# Lattice parameter a and Fermi velocity of crystals of space group Imm2 that contain ruthenium

The table below lists the lattice parameter a and Fermi velocity of 6 crystals of space group Imm2 that contain ruthenium, all calculated with PBEsol in VASP.

| crystal | a (Å) | mean Fermi velocity (×10⁵ m/s) |
|---|---|---|
| RuRe3 | 2.73 | 5.03 |
| Ru3Mo | 2.72 | 4.95 |
| PtRu3 | 2.71 | 3.96 |
| CoRu3 | 2.66 | 3.86 |
| CoNiRu | 2.55 | 2.50 |
| Co2CuRu | 2.54 | 2.12 |

Every crystal keeps its place whether the table is sorted by Fermi velocity or by lattice parameter a.